Table: density and volume per atom of elemental crystals

Below are 10 elemental crystals. For each one, the table gives density and volume per atom. The values come from PBE calculations in the unnamed code.

\begin{tabular}{lrrr}
\hline
crystal & structure & density (g/cm³) & volume per atom (Å³) \\
\hline
Na & C2/c & 1.00 & 38.0 \\
Mg & Immm & 1.74 & 23.2 \\
P & I-4m2 & 2.30 & 22.4 \\
Si & Ia-3d & 2.38 & 19.6 \\
Al & Fd-3m & 2.57 & 17.5 \\
Al & P-6m2 & 2.70 & 16.6 \\
Se & C2/c & 4.49 & 29.2 \\
Mo & Fmmm & 9.66 & 16.5 \\
Ru & Cmcm & 11.16 & 15.0 \\
Re & fcc & 20.60 & 15.0 \\
\hline
\end{tabular}

Volume per atom and density tend to move in opposite directions. Where the volume per atom is larger, the density is usually lower. Compare Se with Si. Se has the larger volume per atom: 29.2 Å³ against 19.6 Å³. Its density is higher, though: 4.49 g/cm³ against 2.38 g/cm³. Compare Se and Si. The atoms of Se need more room, but they average 79.0 u, while those of Si average 28.1 u. Density equals mean atomic mass over volume per atom. So the heavier atoms make Se the denser crystal.